### Bulk modulus and density of states near the Fermi level of crystals of space group P3m1

Calculations with optB88-vdW in CP2K 2026.2 give the bulk modulus and density of states near the Fermi level of 8 crystals of space group P3m1, collected in the table below. The column for mean atomic mass is the exception here: it is read off the formula, not computed.

| crystal | mean atomic mass (u) | bulk modulus (GPa) | DOS within 0.2 eV of the Fermi level (states/eV per atom) |
|---|---|---|---|
| ZrHfCN | 73.93 | 242 | 0.31 |
| TaVMo | 109.28 | 208 | 1.06 |
| NbWSe2S2 | 83.13 | 53 | 0.50 |
| GeTeSe | 93.07 | 52 | 0.59 |
| HgSiBiN | 112.92 | 50 | 0.16 |
| WSnSe2S2 | 87.44 | 40 | 0.27 |
| TiSeS | 52.97 | 39 | 0.20 |
| Ti3Se5S | 63.39 | 37 | 0.26 |

Where the density of states near the Fermi level is higher, the bulk modulus is mostly higher too. Not every pair fits. With a density of states near the Fermi level of 0.59 states/eV per atom, GeTeSe is ahead of ZrHfCN at 0.31 states/eV per atom, but its bulk modulus of 52 GPa is lower than the 242 GPa of ZrHfCN.

Among the 5 crystals that contain selenium, the mean bulk modulus is 44 GPa. For all the others it is 167 GPa. Looking at bulk modulus alone, ZrHfCN leads with 242 GPa, and Ti3Se5S trails with 37 GPa.